In this experiment 15 crystals of space group F-43m that contain oxygen were calculated with MACE-MPA-0 in MACE 0.3.16, and their formation energy and lattice parameter a are set out below. The mean atomic mass is not a calculated result. It follows directly from the chemical formula.

| crystal | mean atomic mass (u) | formation energy (eV/atom) | a (Å) |
|---|---|---|---|
| NaIO4 | 35.65 | -0.62 | 8.25 |
| BaSrSnPbO6 | 64.69 | -2.06 | 8.47 |
| SnSiO4 | 35.13 | -2.13 | 8.19 |
| NaLaHfTiO6 | 48.43 | -3.24 | 8.00 |
| Cu8SeSO2 | 54.28 | -0.22 | 9.38 |
| Mg4TeO7 | 28.07 | -2.16 | 8.69 |
| BaSrZrRuO6 | 51.32 | -2.65 | 8.23 |
| KNaTaNbO6 | 43.19 | -2.69 | 8.04 |
| CaHfTiSnO6 | 48.11 | -2.89 | 8.04 |
| BaLaPbPO6 | 61.04 | -2.46 | 8.24 |
| NaCaHfNbO6 | 43.05 | -2.99 | 8.12 |
| KLaZrRuO6 | 46.63 | -2.51 | 8.13 |
| LaHfAlPbO6 | 64.76 | -3.02 | 7.96 |
| KLaSnBiO6 | 60.17 | -1.90 | 8.45 |
| KSrNbPO6 | 34.66 | -2.34 | 7.70 |

The largest lattice parameter a belongs to Cu8SeSO2 (9.38 Å) and the smallest to KSrNbPO6 (7.70 Å). On the whole, the lattice parameter a is larger where the formation energy is higher. A departure from this is found for KSrNbPO6 and NaCaHfNbO6. Although the formation energy of KSrNbPO6 is higher (-2.34 eV/atom versus -2.99 eV/atom), its lattice parameter a is smaller (7.70 Å versus 8.12 Å). The same holds for NaIO4 relative to Mg4TeO7. Its formation energy is higher (-0.62 eV/atom against -2.16 eV/atom), while its lattice parameter a is smaller (8.25 Å against 8.69 Å). Averaged over the 3 crystals that contain niobium, the lattice parameter a is 7.95 Å, against 8.34 Å for the others.